We calculated the maximum atomic spin moment, volume per atom and formation energy of 7 crystals of space group C2/m. The method was PBE+U. The calculations ran in VASP. The mean atomic mass was not calculated. It is taken from the formula.

| crystal | max. spin moment of an atom (μB) | mean atomic mass (u) | volume per atom (Å³) | formation energy (eV/atom) |
|---|---|---|---|---|
| Ba3Ta2CrO9 | 3.7 | 64.66 | 14.3 | -3.28 |
| CsKMnF5 | 3.8 | 40.24 | 18.3 | -2.96 |
| BaMn2FeO6 | 4.3 | 39.90 | 12.2 | -2.12 |
| LaMn7O12 | 4.0 | 35.77 | 10.9 | -2.26 |
| KZnCoF6 | 3.2 | 30.82 | 15.5 | -2.56 |
| K2Mn2O3F2 | 4.0 | 30.45 | 18.5 | -2.22 |
| Ti2Cr2O7 | 2.8 | 28.34 | 12.6 | -2.74 |

BaMn2FeO6 has the largest maximum atomic spin moment, with 4.3 μB. Ti2Cr2O7 has the smallest, with 2.8 μB. Crystals with a higher formation energy mostly have a larger maximum atomic spin moment as well. The tendency does not hold for KZnCoF6 and CsKMnF5. The formation energy of KZnCoF6 is -2.56 eV/atom, that of CsKMnF5 is -2.96 eV/atom. The maximum atomic spin moment of KZnCoF6 is 3.2 μB, that of CsKMnF5 is 3.8 μB, so it is smaller for KZnCoF6.